Crystals of space group I-4m2 and their calculated band gap and mean nearest-neighbour distance

The following data cover 10 crystals of space group I-4m2. For each crystal they give the band gap and mean nearest-neighbour distance, calculated with r2SCAN in VASP 6.6.1.

```
crystal     band gap (eV)  mean nearest-neighbour distance (Å)
CuPtTeS               0.0                                 2.50
Si2Ge                 0.7                                 2.38
Al2BN3                3.6                                 1.77
TaAlO4                2.7                                 1.93
Hg5Te4Se              0.0                                 2.80
Ga4InSb5              0.2                                 2.68
Al2GaIn2N5            1.4                                 1.99
TiNbCN                0.0                                 2.14
Y2ScInN4              1.2                                 2.33
BaCaCu4O4             1.9                                 1.96
```

In most cases, a larger mean nearest-neighbour distance goes with a smaller band gap. The trend does not hold for Si2Ge relative to TiNbCN. The mean nearest-neighbour distance is larger for Si2Ge (2.38 Å) than for TiNbCN (2.14 Å). The band gap of Si2Ge (0.7 eV) is nonetheless larger than that of TiNbCN (0.0 eV). Averaged over the 3 crystals that contain aluminium, the band gap is 2.6 eV. For the rest of the table the mean is 0.6 eV.